Shear modulus, elastic constant C33, maximum zone-centre phonon frequency without LO shift and density across a set of crystals that contain gallium

The table lists 8 crystals that contain gallium together with their shear modulus, elastic constant C33, maximum zone-centre phonon frequency without LO shift and density, as calculated with MACE-MPA-0 in MACE 0.3.16.

| crystal | structure | shear modulus (GPa) | C33 (GPa) | max. phonon at Γ, no LO shift (cm⁻¹) | density (g/cm³) |
|---|---|---|---|---|---|
| Ga2InB2P5 | I-4m2 | 36.9 | 161.4 | 492.5 | 4.06 |
| GaInCu2Pd2 | P-6m2 | 34.4 | 234.5 | 235.4 | 9.55 |
| GaIn2As2P | P3m1 | 24.9 | 111.2 | 306.1 | 4.97 |
| La2ZnGaNi8 | P-6m2 | 51.0 | 229.1 | 278.9 | 8.14 |
| Ca2GaAgTe4 | I-42m | 5.9 | 32.9 | 179.5 | 4.13 |
| GaIn3Cd2O8 | R-3m | 46.4 | 207.0 | 590.2 | 6.60 |
| Al2Ga3InP3N3 | P31m | 45.7 | 174.1 | 465.0 | 4.44 |
| Al3Ga3As4N2 | P3m1 | 27.2 | 149.3 | 602.1 | 4.51 |

On the whole, the elastic constant C33 follows the shear modulus upward, although some crystals may not fit the trend. GaIn3Cd2O8 and GaInCu2Pd2 go against this. The shear modulus of GaIn3Cd2O8 is higher (46.4 GPa versus 34.4 GPa), but its elastic constant C33, 207.0 GPa, is lower than the 234.5 GPa of GaInCu2Pd2. Of the crystals in the table, La2ZnGaNi8 has the highest shear modulus, at 51.0 GPa, and Ca2GaAgTe4 the lowest, at 5.9 GPa. Calculations of this kind don't show whether all of these crystals can be made, and some of them exist only on paper.